Volume per atom and maximum atomic spin moment for crystals that contain aluminium

The table gives volume per atom and maximum atomic spin moment for 8 crystals that contain aluminium, calculated with PBEsol in GPAW.

| crystal | volume per atom (Å³) | max. spin moment of an atom (μB) |
|---|---|---|
| Cr4AlCuS8 (F-43m) | 16.95 | 2.678 |
| MnAlAgPt (F-43m) | 14.85 | 3.563 |
| TiAlCoIr (Pmmm) | 13.22 | 0.841 |
| MnAlCu2 (Heusler) | 12.56 | 3.242 |
| Ti4Ta2CrAlC4 (P-6m2) | 12.51 | 2.400 |
| AlFe2Ir (P4/mmm) | 12.41 | 1.948 |
| AlCoCuRh (F-43m) | 12.17 | 0.925 |
| TiAlCo2 (P4/mmm) | 12.05 | 0.393 |

As a rule, though with exceptions, a crystal with a larger volume per atom here also has a larger maximum atomic spin moment. TiAlCoIr and Ti4Ta2CrAlC4 are an exception. The volume per atom of TiAlCoIr, 13.22 Å³, exceeds that of Ti4Ta2CrAlC4, 12.51 Å³, yet the maximum atomic spin moment of TiAlCoIr is smaller: 0.841 μB against 2.400 μB.